Here are 15 films that contain sulfur with their mean nearest-neighbour distance, electron affinity and minimum direct gap. None of these numbers were measured. They come from r2SCAN calculations run in the unnamed code.

| crystal | crystal structure | film | mean nearest-neighbour distance (Å) | electron affinity (eV) | minimum direct gap (eV) |
|---|---|---|---|---|---|
| SnSeS(110) | Imma | 13.5 Å | 2.582 | 5.3 | 0.77 |
| Hg3TeS2(11-20) | P3m1 | 8.8 Å | 2.542 | 4.5 | 0.97 |
| Zn3Hg2S5(11-20) | R3m | 7.8 Å | 2.336 | 4.2 | 1.82 |
| RuS2(001) | Pa-3 | 11.2 Å | 2.224 | 4.1 | 1.25 |
| ZnCd2Se2S(100) | I-4m2 | 8.4 Å | 2.460 | 4.0 | 1.94 |
| Cu2SiS3(110) | Cmc2_1 | 10.9 Å | 2.149 | 4.0 | 1.69 |
| Mg2ZnCd2S5(100) | Imm2 | 4.0 Å | 2.352 | 3.3 | 3.01 |
| Lu4S5O(100) | C2 | 9.8 Å | 2.376 | 2.9 | 3.16 |
| YS2(010) | C2/m | 6.4 Å | 2.483 | 2.9 | 1.95 |
| PbS(001) | rock salt | 11.9 Å | 2.705 | 2.9 | 1.76 |
| Al2CS(11-20) | R3m | 3.5 Å | 1.996 | 2.7 | 2.29 |
| CaCu2S2(11-20) | P-3m1 | 7.7 Å | 2.369 | 2.4 | 1.57 |
| KCSN(010) | Pbcm | 13.1 Å | 1.714 | 1.6 | 4.69 |
| Ra4Ba6Sr5S15(100) | – | 11 Å, Ra at the surface | 3.022 | 1.6 | 2.14 |
| Li2S(110) | antifluorite | 8.1 Å | 2.400 | 1.5 | 4.13 |

As a rule, the electron affinity goes down as the minimum direct gap goes up. It is a tendency, not a law. Not every crystal fits. Mg2ZnCd2S5(100) has a larger minimum direct gap than CaCu2S2(11-20), 3.01 eV against 1.57 eV. Yet its electron affinity is larger, 3.3 eV against 2.4 eV. The electron affinity ranges from 1.5 eV for Li2S(110) up to 5.3 eV for SnSeS(110).